# Computed minimum direct gap and surface energy across films with (110) faces

For each of 18 films with (110) faces, the table gives the minimum direct gap and surface energy as calculated with r2SCAN in the unnamed plane-wave code.

| crystal | crystal structure | film | minimum direct gap (eV) | surface energy (J/m²) |
|---|---|---|---|---|
| Sr2HfSiO6(110) | Fm-3m | 8.2 Å | 1.624 | 2.6 |
| Rb2Se(110) | antifluorite | 5.7 Å | 2.102 | 0.2 |
| CaMgGe(110) | half-Heusler | 14.4 Å | 0.920 | 0.8 |
| SnO2(110) | Pbcn | 3.7 Å | 2.283 | 1.3 |
| NbBiO4(110) | Cmc2_1 | 3.8 Å | 3.558 | 0.4 |
| MgO(110) | rock salt | 16.4 Å | 2.752 | 2.5 |
| MgSiP2(110) | I-42d | 4.1 Å | 1.835 | 0.8 |
| Na3Bi(110) | Fm-3m | 10.8 Å | 0.214 | 0.4 |
| SnSiO4(110) | C222_1 | 10.2 Å | 3.428 | 0.6 |
| ZnO(110) | P4_2/mnm | 9.8 Å | 1.534 | 1.1 |
| ScInN2(110) | P4/mmm | 9.1 Å | 0.954 | 1.1 |
| MgZnTe2(110) | I-42d | 20.0 Å | 2.565 | 0.3 |
| Ti3Pb2O8(110) | C2/m | 10.6 Å | 2.961 | 0.6 |
| LaNbO4(110) | C2/c | 4.9 Å | 4.830 | 1.0 |
| K2O(110) | antifluorite | 9.0 Å | 1.451 | 0.4 |
| Mg2Ge(110) | antifluorite | 11.2 Å | 0.523 | 0.9 |
| ZrCoBi(110) | half-Heusler | 11.0 Å | 0.308 | 1.6 |
| InAgSe2(110) | I-42d | 10.9 Å | 1.330 | 0.3 |

LaNbO4(110) has the largest minimum direct gap (4.830 eV), while Na3Bi(110) has the smallest minimum direct gap (0.214 eV). The minimum direct gap does not follow the surface energy in any clear way here.